### Table of elastic constant C33, elastic constant C11 and mean nearest-neighbour distance for crystals that contain arsenic

This table gives the elastic constant C33, elastic constant C11 and mean nearest-neighbour distance of 13 crystals that contain arsenic, as obtained from WC calculations carried out in SIESTA. The mean atomic mass in the table is not a result of the calculations. It follows directly from the chemical formula.

| crystal | structure | mean atomic mass (u) | C33 (GPa) | C11 (GPa) | mean nearest-neighbour distance (Å) |
|---|---|---|---|---|---|
| CuAsS2 | P3m1 | 51 | 149 | 143.94 | 2.3198 |
| Al2SbAs | P3m1 | 63 | 125 | 107.07 | 2.5332 |
| Al2SbAs | R3m | 63 | 122 | 110.49 | 2.5271 |
| Y2Be3As4 | P-6m2 | 56 | 115 | 141.00 | 2.3281 |
| LiBeAs | P4/nmm | 30 | 115 | 170.55 | 2.4271 |
| ZnGeAs2 | I-42d | 72 | 109 | 109.18 | 2.4507 |
| AlGa2As3 | I-4m2 | 65 | 108 | 133.35 | 2.4663 |
| CaMg2As2 | P-3m1 | 48 | 88 | 106.75 | 2.7361 |
| Mg3Pb2As2O2 | I4/mmm | 74 | 82 | 138.21 | 2.4796 |
| Li4AsH | I4_1/a | 17 | 71 | 40.72 | 1.9688 |
| MgSiAs2 | I-42d | 51 | 67 | 97.23 | 2.4398 |
| MgSnAs2 | I-42d | 73 | 67 | 68.68 | 2.6324 |
| MgGeAs2 | I-42d | 62 | 65 | 82.04 | 2.5054 |

The elastic constant C11 ranges from 40.72 GPa for Li4AsH to 170.55 GPa for LiBeAs. Looking down the table, one sees that the elastic constant C11 mostly follows the elastic constant C33: crystals with a higher elastic constant C33 usually have a higher elastic constant C11.

A comparison of Al2SbAs (P3m1) with Mg3Pb2As2O2 runs against this tendency: Al2SbAs (P3m1) has a higher elastic constant C33 (125 GPa against 82 GPa), and yet its elastic constant C11, 107.07 GPa, is lower than the 138.21 GPa of Mg3Pb2As2O2. The elastic constant C11 decreases at each step of the series MgSiAs2 97.23 GPa, MgGeAs2 82.04 GPa, MgSnAs2 68.68 GPa, in which one element moves down its group while the rest stays the same.